## Calculated Debye temperature and density of states near the Fermi level of crystals with the rock-salt structure

For 11 crystals with the rock-salt structure, the Debye temperature and density of states near the Fermi level come from calculations with AM05 in SIESTA. The table collects them. The mean atomic mass comes from the formula, not from the calculations.

| crystal | elastic Debye temperature (K) | mean atomic mass (u) | DOS within 0.2 eV of the Fermi level (states/eV per atom) |
|---|---|---|---|
| MoC | 680.62 | 54 | 0.614 |
| SnSb | 223.47 | 120 | 0.428 |
| TiN | 949.71 | 31 | 0.401 |
| ZrN | 682.45 | 53 | 0.320 |
| TaC | 590.17 | 96 | 0.308 |
| HfN | 508.35 | 96 | 0.293 |
| YBi | 217.09 | 149 | 0.153 |
| TiC | 956.26 | 30 | 0.150 |
| YSb | 272.27 | 105 | 0.147 |
| YP | 436.62 | 60 | 0.116 |
| YAs | 358.56 | 82 | 0.115 |

TiC has the highest Debye temperature in the table, 956.26 K. YBi has the lowest, 217.09 K. The Debye temperature and the mean atomic mass tend to move in opposite directions. A higher Debye temperature usually comes with a lower mean atomic mass. TaC and YP break the tendency. With 590.17 K, TaC has a higher Debye temperature than YP, which has 436.62 K. Yet the mean atomic mass of TaC, 96 u, is higher than that of YP, 60 u. The 4 crystals that contain yttrium have a mean Debye temperature of 321.13 K. The others have a mean of 655.86 K.